Calculated density, volume per atom and band gap of crystals that contain sulfur

PBEsol calculations in GPAW give the density, volume per atom and band gap shown below for 12 crystals that contain sulfur. Only the mean atomic mass is not a calculated quantity, as it is set by the formula.

```
crystal,structure,density (g/cm³),volume per atom (Å³),band gap (eV),mean atomic mass (u)
Bi4P4Te3S3,P2/m,6.9,24.591,0.00,103
Rb2Pt3S4,Fmmm,6.6,24.689,1.32,98
MgHgS2,P4/mmm,6.2,19.242,0.00,72
CdZnS2,R-3m,5.7,17.638,0.00,60
Cd6TeSeS4,P3m1,5.3,26.571,0.00,84
Ba2SO,R-3m,5.2,25.983,1.85,81
Cs4Hg2Te3S,Pm,5.1,44.021,1.74,135
In2CdS4,Ama2,4.4,25.154,0.95,67
TiSnS4,Imma,3.9,21.148,0.00,49
Mg2ZnSe2S,Cmc2_1,3.6,23.616,2.37,51
Na3PSe2S2,P2_1,3.0,22.309,1.41,40
Na3AsS4,I-43m,2.7,21.314,1.36,34
```

The largest volume per atom belongs to Cs4Hg2Te3S (44.021 Å³), the smallest to CdZnS2 (17.638 Å³). Broadly, a crystal with a higher mean atomic mass also has a larger volume per atom.

This does not hold for Bi4P4Te3S3 and Ba2SO. Although Bi4P4Te3S3 has the higher mean atomic mass (103 u against 81 u), its volume per atom of 24.591 Å³ is smaller than the 25.983 Å³ of Ba2SO. Crystals that contain tellurium (3 in all) average 31.728 Å³ in volume per atom, against 22.344 Å³ for the remaining ones.